## Density, band gap and mean nearest-neighbour distance for a set of crystals that contain oxygen

For this exercise I calculated the density, band gap and mean nearest-neighbour distance of 10 crystals that contain oxygen with PBEsol, running GPAW 26.7.0, and collected the results in the table below.

```
crystal            structure  density (g/cm³)  band gap (eV)  mean nearest-neighbour distance (Å)
Ba2RuPbO6             P4/mmm              7.8            0.0                               2.1887
SrHfO3                P4/mbm              7.7            3.6                               2.1812
Ba2ZrTiO6               Pmm2              6.2            2.4                               2.1381
RuBiO3      cubic perovskite              9.9            0.0                               2.1233
BaCaRu2O6             P4/mmm              6.5            0.0                               2.1073
Ba3TiMoO8                R3m              5.3            2.8                               1.9739
YInCu2O4               P-3m1              5.7            0.7                               1.9234
BaCdWMoO8                I-4              6.4            2.6                               1.9036
NbCrTe2O10                P4              5.2            0.0                               1.8142
CdCO              I2_12_12_1              4.6            0.0                               1.6716
```

Crystals with a larger mean nearest-neighbour distance mostly have a higher density as well. There are exceptions, such as SrHfO3 and RuBiO3: SrHfO3 has the larger mean nearest-neighbour distance (2.1812 Å against 2.1233 Å), yet its density is lower (7.7 g/cm³ against 9.9 g/cm³). Ba2ZrTiO6 and BaCaRu2O6 do not follow the tendency either: Ba2ZrTiO6 has the larger mean nearest-neighbour distance (2.1381 Å against 2.1073 Å), yet its density is lower (6.2 g/cm³ against 6.5 g/cm³).